Crystals of three elements compared by minimum direct gaps

Below are evGW@r2SCAN values of minimum direct gaps for 14 crystals of three elements, obtained with VASP 6.6.1. Before these calculations, each structure was relaxed with PBEsol. Mean atomic masses are taken from the formulas rather than computed.

```
crystal  structure  minimum direct gap (eV)  mean atomic mass (u)
B3AsP2        Pmm2                    2.059                 28.22
MgZnO2       I-42d                    5.097                 30.42
CrSbO3         R3c                    4.561                 44.35
VCu3S4       P-43m                    2.813                 46.23
GaAgO2        R-3m                    3.809                 52.40
MgGeAs2      I-42d                    1.891                 61.69
ZnCd3S4      P-43m                    2.669                 66.36
KMnSb       P4/nmm                    1.708                 71.93
ZnGeAs2      I-42d                    1.222                 71.96
KTlO          C2/m                    3.073                 86.49
RbMnSb      P4/nmm                    1.482                 87.39
AgBiS2         R3m                    2.586                 95.24
CsMnSb      P4/nmm                    1.118                103.20
AgBiTe2        R3m                    1.170                143.01
```

Mean atomic mass and minimum direct gap tend to move in opposite directions across the table. GaAgO2 and B3AsP2 run against this trend. The mean atomic mass of GaAgO2 is higher (52.40 u against 28.22 u), but its minimum direct gap is larger (3.809 eV against 2.059 eV). Likewise, the higher mean atomic mass of KTlO relative to MgGeAs2 (86.49 u vs. 61.69 u) coincides with a larger minimum direct gap (3.073 eV vs. 1.891 eV). The mean minimum direct gap is 4.135 eV for the 4 crystals that contain oxygen and 1.872 eV for all others. Replacing one element by its heavier group neighbours lowers the minimum direct gap each time: KMnSb 1.708 eV, RbMnSb 1.482 eV, CsMnSb 1.118 eV. The minimum direct gap ranges from 1.118 eV for CsMnSb to 5.097 eV for MgZnO2.